### A table of films that contain arsenic and their minimum direct gap, ionisation energy and electron affinity

The table lists 19 films that contain arsenic. For each one it gives the minimum direct gap, ionisation energy and electron affinity. All values were calculated with LDA in SIESTA. These calculations start from structures that were already relaxed with PBEsol.

| crystal | crystal structure | film | minimum direct gap (eV) | ionisation energy (eV) | electron affinity (eV) |
|---|---|---|---|---|---|
| Al2InSbAs2(100) | Imm2 | 8.4 Å | 1.2 | 5.1 | 4.11 |
| In2AsP(11-20) | R3m | 8.5 Å | 1.1 | 5.2 | 4.03 |
| Ga2In3AsP4(010) | Imm2 | 8.1 Å | 1.1 | 5.1 | 4.14 |
| GaAlAs2(11-20) | R3m | 10.1 Å | 1.1 | 5.3 | 4.51 |
| In5As3P2(11-20) | R3m | 6.4 Å | 0.7 | 5.2 | 4.72 |
| Al2GaIn2As5(010) | Cm | 8.3 Å | 1.3 | 5.2 | 4.13 |
| Ga4InAs5(100) | I-4 | 4.6 Å | 0.5 | 4.8 | 4.33 |
| AlGaInAs3(100) | Imm2 | 4.1 Å | 1.5 | 5.3 | 3.75 |
| AlBAsN(11-20) | R3m | 9.8 Å | 0.9 | 4.9 | 4.18 |
| Ga3AsN2(100) | Imm2 | 6.9 Å | 1.5 | 5.4 | 4.11 |
| Al2SbAs(11-20) | R3m | 4.2 Å | 1.8 | 5.4 | 3.73 |
| Al6SbAsP4(010) | Cm | 17.9 Å | 1.0 | 5.1 | 4.59 |
| Al2AsP(11-20) | R3m | 5.9 Å | 0.2 | 5.4 | 5.20 |
| B2SbAs(11-20) | R3m | 7.1 Å | 0.8 | 5.2 | 4.83 |
| In3SbAs2(11-20) | P3m1 | 6.6 Å | 0.6 | 4.9 | 4.60 |
| Al3In2AsP4(11-20) | R3m | 8.0 Å | 1.5 | 5.5 | 4.22 |
| Al3Ga2As3P2(010) | Cm | 4.0 Å | 2.0 | 5.7 | 3.79 |
| AlGa4InAs6(010) | Cm | 12.2 Å | 1.1 | 5.1 | 4.28 |
| AlGa4As3P2(100) | I-4m2 | 7.9 Å | 1.4 | 5.3 | 4.26 |

Al3Ga2As3P2(010) has the largest minimum direct gap in the table, at 2.0 eV. Al2AsP(11-20) has the smallest, at 0.2 eV. As a rule, the minimum direct gap goes down as the electron affinity goes up. It is a tendency, not a law. Not every crystal fits. Al3In2AsP4(11-20) has a larger electron affinity than In2AsP(11-20), 4.22 eV against 4.03 eV. Yet its minimum direct gap is larger, 1.5 eV against 1.1 eV.